For 10 films with (11-20) faces, the minimum direct gap and ionisation energy were calculated with HSE06, using VASP, and are listed below. Structural relaxation was done in advance, with PBEsol.

```
crystal           crystal structure                    film  minimum direct gap (eV)  ionisation energy (eV)
Ge3TeSeS(11-20)                P3m1                   9.9 Å                     0.94                     4.9
GaInAs2(11-20)                  R3m                   6.2 Å                     1.23                     5.3
AlGaSbP(11-20)                 P3m1                   6.1 Å                     1.43                     5.4
GaInSb2(11-20)                 P3m1                   6.7 Å                     1.52                     5.3
Sr2IN(11-20)                   R-3m                   7.9 Å                     1.66                     3.3
CdHgSeS(11-20)                    –  8 Å, Se at the surface                     2.23                     6.3
Cd2AsCl(11-20)                 P3m1                   4.4 Å                     2.87                     6.0
CuCl(11-20)                wurtzite                   9.3 Å                     2.96                     6.4
Al2PN(11-20)                    R3m                   3.5 Å                     3.72                     6.5
Mg4TeSeS2(11-20)               P3m1                   4.2 Å                     4.07                     6.8
```

The minimum direct gap and the ionisation energy tend to rise together: where the minimum direct gap is larger, the ionisation energy is mostly higher as well. Sr2IN(11-20) and GaInAs2(11-20) depart from this tendency. The minimum direct gap of Sr2IN(11-20) is larger (1.66 eV against 1.23 eV), but its ionisation energy is lower (3.3 eV against 5.3 eV). The minimum direct gap ranges from 0.94 eV for Ge3TeSeS(11-20) to 4.07 eV for Mg4TeSeS2(11-20).